# Results for films that contain sulfur, electron affinity, band gap and ionisation energy

Calculated electron affinity, band gap and ionisation energy are given for 6 films that contain sulfur. The calculations were done with HSE03 in VASP. Relaxation of the structures was done beforehand, with PBEsol.

```
crystal         crystal structure    film  electron affinity (eV)  band gap (eV)  ionisation energy (eV)
LiAlS2(11-20)                P3m1   9.4 Å                   3.485            3.1                     6.6
CdZnS2(11-20)                P3m1   7.9 Å                   3.576            3.1                     6.7
ThS2(001)                    Pnma  12.8 Å                   3.308            2.2                     5.5
Pb4SeS3(11-20)               R-3m   4.2 Å                   2.999            2.1                     5.1
TiS2(110)                   I-42d   5.7 Å                   5.213            1.6                     6.9
Mg4CdS5(100)                I-4m2   4.0 Å                   3.057            3.7                     6.8
```

A tendency is seen between ionisation energy and electron affinity. Where the ionisation energy is higher, the electron affinity is mostly larger too. Against this tendency, the electron affinity of Mg4CdS5(100) (3.057 eV) is smaller than that of LiAlS2(11-20) (3.485 eV), although Mg4CdS5(100) has a higher ionisation energy (6.8 eV against 6.6 eV). The electron affinity ranges from 2.999 eV for Pb4SeS3(11-20) to 5.213 eV for TiS2(110).